We compute the bulk modulus, mean nearest-neighbour distance and shear modulus of 9 crystals of space group Cm with MACE-MPA-0+D3(BJ), using MACE, and collect the results in the table below. We derive the mean atomic mass from each formula, independently of the calculations.

```
crystal        bulk modulus (GPa)  mean nearest-neighbour distance (Å)  shear modulus (GPa)  mean atomic mass (u)
BiSb3Te3Se3                  33.4                                 2.95                16.37                   119
LiSbSe2                      38.8                                 2.67                18.61                    72
AlGa3In2Sb5As                52.6                                 2.62                23.65                    96
Ga2In2Sb3As                  50.2                                 2.61                22.16                   101
CaMg2ZnCd2Se6                45.5                                 2.57                10.80                    71
Al3In3Sb3As2P                59.2                                 2.55                22.75                    81
In7As2P3N2                   74.2                                 2.40                26.67                    77
Al6SbAs2P3                   91.0                                 2.39                38.75                    44
Zn2Al2GaInO8                178.8                                 1.93                66.60                    36
```

A higher bulk modulus mostly goes with a higher shear modulus in this set. Compared with BiSb3Te3Se3, CaMg2ZnCd2Se6 has a higher bulk modulus (45.5 GPa against 33.4 GPa), yet a lower shear modulus (10.80 GPa against 16.37 GPa), contrary to the trend. The 4 crystals that contain aluminium have a mean shear modulus of 37.94 GPa, and the remaining ones a mean shear modulus of 18.92 GPa. The shear modulus ranges from 10.80 GPa for CaMg2ZnCd2Se6 to 66.60 GPa for Zn2Al2GaInO8.

These results say nothing about whether all the crystals can be made, and several of them are so far only hypothetical.